### Calculated c-axis lattice thermal conductivity at 300 K, formation energy and density for crystals of space group P3m1 that contain arsenic

Here you find calculated c-axis lattice thermal conductivity at 300 K, formation energy and density for 12 crystals of space group P3m1 that contain arsenic. The method is r2SCAN, and the program is the unnamed code.

```
crystal,c-axis lattice thermal conductivity at 300 K (W/(m K)),formation energy (eV/atom),density (g/cm³)
In2SbAs,11,-0.291,5.56
GaB2SbAs2,37,0.050,5.54
GaIn2SbAs2,9,-0.279,5.51
Ga2BSbAs2,32,-0.157,5.50
Ga6SbAs4P,15,-0.388,5.17
AlIn2As3,16,-0.447,5.02
Ga6SbAs3P2,15,-0.390,5.01
GaAlAs2,25,-0.535,4.48
AlIn2AsP2,30,-0.460,4.40
Al2GaSbAs2,24,-0.413,4.38
Al2Ga4As3P3,27,-0.530,4.18
Al3SbAsP,24,-0.487,3.54
```

Of all crystals in the table, GaB2SbAs2 has the highest formation energy (0.050 eV/atom). GaAlAs2 has the lowest formation energy (−0.535 eV/atom). Compare the formation energy and density columns. Mostly, where the formation energy is higher, the density is higher too. Not all crystals follow it. Ga2BSbAs2 has a higher formation energy than In2SbAs, −0.157 eV/atom versus −0.291 eV/atom. Its density, however, is lower: 5.50 g/cm³ versus 5.56 g/cm³. There is a further exception. Al2GaSbAs2 has a higher formation energy than GaAlAs2, −0.413 eV/atom against −0.535 eV/atom. Its density, however, is lower. The values are 4.38 g/cm³ for Al2GaSbAs2 and 4.48 g/cm³ for GaAlAs2. Split the table into two groups. The 6 crystals that contain aluminium have a mean formation energy of −0.479 eV/atom. The rest have a mean of −0.242 eV/atom.